The table below lists the formation energy and band gap of 15 crystals of space group P1, calculated with PBEsol in Quantum ESPRESSO 7.5. Mean atomic masses were not computed in this study but derived from the formulas.

```
crystal	formation energy (eV/atom)	band gap (eV)	mean atomic mass (u)
ZrSi3Ge5Pb	0.1275	0.0	74.58
In8SbAs4PN2	0.0195	0.0	87.44
Zn2Cd3TeSeS3	-0.5882	0.8	77.07
Li2ZnGeTe2Se2	-0.6031	1.3	70.63
Al2GaInSe6	-0.6588	1.3	71.23
Al3GaPN3	-0.9003	0.1	27.96
Li2SnS2O	-1.1833	1.6	35.45
Mg2Zn4CdSnO8	-1.6263	0.9	41.83
BaPb2As2O8	-1.6377	3.2	63.81
BaSrCd2As4O14	-1.6675	2.6	44.25
Y2Sc6AlGaN10	-1.6891	0.3	34.22
Nb4AsP3O16	-2.1541	2.2	33.14
NaLi7HfO6	-2.1892	4.8	23.07
Ba4SiGe3O12	-2.5070	3.7	49.36
ZrHfSiO6	-3.1132	4.7	43.75
```

Crystals with a higher formation energy tend to have a smaller band gap, though not without exceptions. The trend has exceptions. Li2SnS2O has a higher formation energy than Y2Sc6AlGaN10 (-1.1833 eV/atom against -1.6891 eV/atom), yet its band gap, 1.6 eV, is larger than that of Y2Sc6AlGaN10, 0.3 eV. The tendency fails for Zn2Cd3TeSeS3 and Al3GaPN3 as well. Although Zn2Cd3TeSeS3 is the one with the higher formation energy, at -0.5882 eV/atom versus -0.9003 eV/atom, its band gap of 0.8 eV is larger than the 0.1 eV of Al3GaPN3. If we split the table into crystals that contain oxygen and those that do not, the 8 in the first group have a mean band gap of 3.0 eV and the rest a mean of 0.5 eV. With almost equal formation energy, -1.6263 eV/atom for Mg2Zn4CdSnO8 and -1.6377 eV/atom for BaPb2As2O8, the two crystals still differ clearly in band gap: 0.9 eV and 3.2 eV.